This page gathers density of states near the Fermi level and substitution energy for 10 aluminium-doped crystals that contain tin. None of these numbers are measured. They come from r2SCAN calculations run in VASP 6.6.1.

\begin{tabular}{lrrrr}
\hline
crystal & crystal structure & defect & DOS within 0.4 eV of the Fermi level (states/eV per atom) & substitution energy (eV) \\
\hline
Si5Ge2Sn & P3m1 & Al-doped, cell of 32 atoms & 0.08 & 0.127 \\
Si2Ge2SnC & Cm & Al-doped, cell of 36 atoms & 0.11 & -1.186 \\
Si5GeSnC & Cm & Al-doped, cell of 32 atoms & 0.11 & 0.107 \\
Si5GeSn2 & R3m & Al-doped, cell of 32 atoms & 0.13 & 0.275 \\
SiSn2 & Imma & Al-doped, cell of 30 atoms & 0.13 & 0.114 \\
MgCu4Sn & F-43m & Al-doped, cell of 24 atoms & 0.16 & 0.628 \\
Cs4Au7Sn2 & R-3m & Al-doped, cell of 26 atoms & 0.23 & -0.051 \\
ScAgSn & P-62m & Al-doped, cell of 27 atoms & 0.29 & 0.060 \\
SnP & rock salt & Al-doped, cell of 32 atoms & 0.30 & -0.521 \\
Th2Sn3Bi3 & R-3m & Al-doped, cell of 32 atoms & 0.55 & 0.343 \\
\hline
\end{tabular}

Knowing the substitution energy of one of these crystals tells you little about its density of states near the Fermi level. Al-doped MgCu4Sn comes out on top in substitution energy, at 0.628 eV, while Al-doped Si2Ge2SnC sits at the bottom with −1.186 eV. All defects here are neutral. Their energies refer to atoms exchanged with the pure elements.